This table collects the elastic constant C44, Poisson's ratio and Debye temperature of 10 crystals that contain sulfur. Each value was calculated in SevenNet with SevenNet-0.

| crystal | structure | C44 (GPa) | Poisson's ratio | elastic Debye temperature (K) |
|---|---|---|---|---|
| CdHgS2 | P3m1 | 10.3 | 0.3853 | 163 |
| Ba2ZnS3 | P-6 | 6.8 | 0.3441 | 164 |
| Ba2MgS3 | P-6 | 10.3 | 0.3029 | 219 |
| MgPbSeS | R3m | 29.1 | 0.3115 | 239 |
| Ti3Pb2S2 | R-3m | 26.8 | 0.3204 | 242 |
| LaS | rock salt | 13.2 | 0.3579 | 245 |
| Ce2ZrS6 | P-3m1 | 26.6 | 0.3867 | 245 |
| Mg2SeS | P-4m2 | 26.1 | 0.3328 | 302 |
| MgZn6CdS8 | P-42m | 36.7 | 0.3210 | 319 |
| NdHS | P4/nmm | 47.0 | 0.2986 | 350 |

With 47.0 GPa, the elastic constant C44 of NdHS is the highest in the table. That of Ba2ZnS3, 6.8 GPa, is the lowest. A crystal with a higher Debye temperature usually also has a higher elastic constant C44, with some exceptions. One counterexample is Mg2SeS, whose Debye temperature of 302 K is higher than that of MgPbSeS (239 K). Its elastic constant C44 of 26.1 GPa is nevertheless lower than the 29.1 GPa found for MgPbSeS.